Band gap, mean nearest-neighbour distance and electron affinity for films with (11-20) faces

For a first look at films with (11-20) faces, the table shows the band gap, mean nearest-neighbour distance and electron affinity of 10 of them, as calculated with PBEsol in VASP 6.6.1.

\begin{tabular}{lrrrrr}
\hline
crystal & crystal structure & film & band gap (eV) & mean nearest-neighbour distance (Å) & electron affinity (eV) \\
\hline
Cd2AsCl(11-20) & P3m1 & 8.9 Å & 0.7 & 2.554 & 4.49 \\
TaGe2Sb(11-20) & R3m & 3.7 Å & 0.5 & 2.506 & 4.41 \\
MgCdSe2(11-20) & P3m1 & 8.5 Å & 2.0 & 2.548 & 4.01 \\
GaInAs2(11-20) & P3m1 & 8.3 Å & 1.2 & 2.483 & 3.91 \\
GaAlP2(11-20) & R3m & 3.9 Å & 2.0 & 2.286 & 3.85 \\
Zn2TeSe(11-20) & P3m1 & 8.3 Å & 1.9 & 2.446 & 3.59 \\
Mg3ZnSe4(11-20) & R-3m & 3.8 Å & 2.8 & 2.460 & 3.55 \\
Li3AgPCl(11-20) & R3m & 14.2 Å & 1.5 & 2.397 & 2.83 \\
LaYO3(11-20) & P3m1 & 5.7 Å & 2.6 & 2.198 & 1.32 \\
SrCaF4(11-20) & R-3m & 7.9 Å & 5.7 & 2.320 & 0.94 \\
\hline
\end{tabular}

Of all the crystals in the table, SrCaF4(11-20) has the largest band gap, 5.7 eV, and TaGe2Sb(11-20) has the smallest, 0.5 eV. Crystals with a larger electron affinity mostly have a smaller band gap. The trend is not followed by MgCdSe2(11-20) and Li3AgPCl(11-20). The electron affinity of MgCdSe2(11-20) is larger (4.01 eV, against 2.83 eV for Li3AgPCl(11-20)), while the band gap of MgCdSe2(11-20), at 2.0 eV, is larger than the 1.5 eV of Li3AgPCl(11-20).